Calculations with PET-OMat-S, carried out in UPET, gave the maximum shift of a host atom and defect formation energy of 11 point defects in crystals that contain germanium shown in the table.

```
crystal   crystal structure                                             defect  max. shift of a host atom (Å)  defect formation energy (eV)
Si2GeN4                  Cc  Ge-on-Si antisite (site 1 of 2), cell of 28 atoms                            0.1                         2.274
SiGe6                  C2/m         Ge vacancy (site 1 of 6), cell of 41 atoms                            0.4                         2.663
SiGe2                  P3m1         Si vacancy (site 4 of 4), cell of 47 atoms                            2.1                         2.351
Si4Ge3Sn               P3m1                Si-on-Sn antisite, cell of 32 atoms                            0.2                        -0.387
Si3Ge3N8                P-6                  Ge interstitial, cell of 29 atoms                            0.1                         4.880
Si5GeN8                  Pm                  Li interstitial, cell of 29 atoms                            0.2                        -0.182
FeGe                 P6/mmm                  Ge interstitial, cell of 37 atoms                            1.2                         1.546
Si3Ge                    Cm         Si vacancy (site 5 of 6), cell of 31 atoms                            0.8                         2.526
Si6GeC5                  R3          C vacancy (site 3 of 3), cell of 23 atoms                            0.2                         2.931
SiGe5N8                 I-4  Si-on-Ge antisite (site 1 of 2), cell of 28 atoms                            0.1                        -2.313
Si3Ge5C4                 Pm          C vacancy (site 4 of 4), cell of 23 atoms                            1.0                        -0.531
```

Within this table, the maximum shift of a host atom could not be predicted from the defect formation energy. Each defect was neutral, and its energy was computed for atoms exchanged with the pure elements.